For 10 films with (100) faces, the ionisation energy, surface energy and minimum direct gap given below were calculated at the PBEsol level using Quantum ESPRESSO 7.5.

```
crystal          crystal structure    film  ionisation energy (eV)  surface energy (J/m²)  minimum direct gap (eV)
Sc3Ga2N5(100)                 C2/m   9.0 Å                   4.362                    2.7                    0.945
Li3Al2GaO6(100)               C2/m   8.7 Å                   5.085                    2.1                    2.449
TiGeO4(100)                 Pmn2_1   5.8 Å                   7.966                    1.3                    2.957
NaGeNO(100)                 Pca2_1   8.4 Å                   5.530                    1.1                    2.242
CaLi2GeO4(100)               I-42m  10.3 Å                   7.032                    1.0                    3.599
TiO2(100)                 P4_2/mnm   4.6 Å                   8.019                    0.8                    3.340
Ga3AsP2(100)                 I-4m2   3.9 Å                   5.306                    0.6                    1.683
BaHfTe3(100)                  Pnma  12.0 Å                   5.086                    0.5                    0.635
In5SbAs4(100)                I-4m2   4.4 Å                   4.835                    0.4                    1.093
BiSbSe3(100)                  Pnma  17.4 Å                   5.261                    0.1                    0.980
```

In general, the ionisation energy is higher where the minimum direct gap is larger, although the trend is not strict. The tendency does not hold for Li3Al2GaO6(100) and Ga3AsP2(100). Although Li3Al2GaO6(100) has a larger minimum direct gap (2.449 eV, against 1.683 eV for Ga3AsP2(100)), its ionisation energy of 5.085 eV is lower than the 5.306 eV of Ga3AsP2(100). The 5 crystals that contain oxygen have a mean minimum direct gap of 2.917 eV, compared with 1.067 eV for the rest.